### Properties of crystals of space group P6/mmm: density and volume per atom

This table contains density and volume per atom of 15 crystals of space group P6/mmm, computed at the PBE level with the unnamed plane-wave code. The mean atomic mass was obtained from the formula, not from the calculations.

\begin{tabular}{lrrr}
\hline
crystal & mean atomic mass (u) & density (g/cm³) & volume per atom (Å³) \\
\hline
SrB2 & 36 & 4.34 & 13.93 \\
NbC2 & 39 & 7.14 & 9.07 \\
GaS2 & 45 & 3.80 & 19.49 \\
Mg2ZnSe2S & 51 & 2.53 & 33.22 \\
LiTaO2 & 55 & 5.42 & 16.84 \\
BAs5 & 64 & 3.66 & 29.18 \\
Sr3Zn2H & 66 & 3.72 & 29.34 \\
Rb3Zn2 & 77 & 1.69 & 76.04 \\
CsMn2 & 81 & 4.14 & 32.44 \\
TaH & 91 & 11.51 & 13.12 \\
Mo & 96 & 9.48 & 16.80 \\
La5N & 118 & 7.16 & 27.39 \\
CoOs2 & 146 & 17.54 & 13.87 \\
MgTl4 & 168 & 6.89 & 40.57 \\
MoPb2 & 170 & 11.59 & 24.37 \\
\hline
\end{tabular}

Where the volume per atom is larger, the density is usually lower. Not all crystals follow this pattern. For La5N, the volume per atom is 27.39 Å³ and thus larger than the 13.93 Å³ of SrB2, while the density of La5N (7.16 g/cm³) is higher than that of SrB2 (4.34 g/cm³). A mean atomic mass of 118 u is found for La5N, against 36 u for SrB2. Because density is mean atomic mass over volume per atom, this heavier mass makes La5N the denser of the two, even with its larger volume per atom. Averaged over the 3 crystals that contain zinc, the volume per atom is 46.20 Å³. The remaining crystals average 21.42 Å³. The volume per atom ranges from 9.07 Å³ for NbC2 to 76.04 Å³ for Rb3Zn2. The crystals SrB2 and CoOs2 have nearly the same volume per atom (13.93 Å³ and 13.87 Å³) but clearly different values of density (4.34 g/cm³ and 17.54 g/cm³).